# Table of bulk modulus and volume per atom for crystals of space group Cc

Values of bulk modulus and volume per atom for 14 crystals of space group Cc are given below. They were computed with UPET using PET-OMat-S.

| crystal | bulk modulus (GPa) | volume per atom (Å³) |
|---|---|---|
| Fe2NiC | 200.3 | 9.89 |
| TaNb3P4 | 189.1 | 16.09 |
| MnFeP2 | 172.8 | 11.65 |
| Pd3PtSi3Ge | 143.6 | 15.55 |
| Li2VO3 | 105.4 | 8.81 |
| Mg2VAlO6 | 104.2 | 11.78 |
| Al3As2P | 71.8 | 22.60 |
| In5AsP3N | 61.2 | 24.56 |
| GaIn2AsP2 | 58.5 | 25.39 |
| AlTlAsP | 56.6 | 25.64 |
| AlInBSb3 | 53.5 | 27.61 |
| InCuTeS | 52.0 | 26.05 |
| InAuSn3 | 49.6 | 26.15 |
| In2AuSb3 | 39.6 | 34.26 |

Of all entries, Fe2NiC has the highest bulk modulus, at 200.3 GPa, and In2AuSb3 the lowest, at 39.6 GPa. In most cases, the larger the volume per atom, the lower the bulk modulus. TaNb3P4 departs from the tendency relative to Li2VO3: volume per atom 16.09 Å³ against 8.81 Å³, bulk modulus 189.1 GPa against 105.4 GPa. Its bulk modulus is thus higher although its volume per atom is larger. With volume per atom values of 11.65 Å³ and 11.78 Å³, MnFeP2 and Mg2VAlO6 are close in volume per atom. Their bulk modulus differs clearly: 172.8 GPa against 104.2 GPa. Whether each crystal can be synthesised is not determined by calculations of this kind, and some of them are hypothetical.